## Computed elastic constant C11, elastic constant C12, Young's modulus and elastic constant C33 across crystals of space group P3m1 that contain carbon

The table lists the elastic constant C11, elastic constant C12, Young's modulus and elastic constant C33 of 9 crystals of space group P3m1 that contain carbon, calculated with SevenNet-l3i5 in SevenNet 0.13.0.

| crystal | C11 (GPa) | C12 (GPa) | Young's modulus (GPa) | C33 (GPa) |
|---|---|---|---|---|
| TiWC | 332.6 | 139.83 | 222.9 | 370.52 |
| HfWC | 353.9 | 167.35 | 226.3 | 366.39 |
| ZrWC | 282.3 | 114.75 | 195.5 | 306.50 |
| TiNbC | 245.5 | 62.08 | 177.0 | 257.91 |
| TiAl2Mo3C2 | 238.2 | 108.53 | 169.7 | 250.96 |
| SiC | 362.1 | 224.33 | 126.7 | 237.19 |
| Si11C | 145.0 | 57.82 | 119.8 | 200.28 |
| Si5Ge2C3 | 176.1 | 72.12 | 67.0 | 144.25 |
| K2Pb2CS | 36.2 | 9.45 | 26.0 | 40.96 |

In most pairs, the crystal with the higher elastic constant C33 also has the higher Young's modulus. Compare TiWC with HfWC: the elastic constant C33 is 370.52 GPa against 366.39 GPa, while the Young's modulus is 222.9 GPa against 226.3 GPa, so TiWC has the lower Young's modulus despite the higher elastic constant C33. The highest Young's modulus in the table belongs to HfWC, at 226.3 GPa, and the lowest to K2Pb2CS, at 26.0 GPa.